Calculations with r2SCAN+rVV10 in the unnamed code gave the density, formation energy, volume per atom and effective hole mass listed here for 12 crystals that contain germanium.

| crystal | structure | density (g/cm³) | formation energy (eV/atom) | volume per atom (Å³) | hole mass (mₑ) |
|---|---|---|---|---|---|
| TiNiGe | half-Heusler | 6.765 | -0.76 | 14.66 | 0.80 |
| Ge2SeS | Pmn2_1 | 4.730 | -0.27 | 22.49 | 0.35 |
| HfGeO4 | P-3m1 | 3.496 | -2.49 | 24.94 | 1.55 |
| Ge2SnN4 | Imma | 6.944 | -0.01 | 10.93 | 0.71 |
| SiGeSn2O8 | Cmmm | 6.332 | -2.10 | 10.19 | 1.38 |
| MgZrGe2O5 | P3m1 | 4.163 | -2.06 | 15.10 | 4.27 |
| GeSnPb2F8 | P4mm | 6.969 | -2.47 | 15.05 | 2.99 |
| BaGeO3 | R32 | 6.176 | -2.07 | 13.87 | 2.02 |
| ZrTi3Ni4Ge4 | P-43m | 6.930 | -0.77 | 15.18 | 0.74 |
| HfNiGe | half-Heusler | 10.543 | -0.81 | 16.27 | 0.48 |
| ScGe2SbSe5 | P3m1 | 5.457 | -0.68 | 23.90 | 0.81 |
| Li4GeCO6 | C2 | 3.006 | -2.02 | 9.59 | 2.15 |

Crystals with a higher formation energy mostly had a smaller effective hole mass. This did not hold for MgZrGe2O5 and HfGeO4. MgZrGe2O5 had a higher formation energy (-2.06 eV/atom, against -2.49 eV/atom for HfGeO4), and yet its effective hole mass was larger: 4.27 mₑ against 1.55 mₑ. SiGeSn2O8 and MgZrGe2O5 had nearly the same formation energy, -2.10 eV/atom and -2.06 eV/atom, but clearly different effective hole mass: 1.38 mₑ against 4.27 mₑ.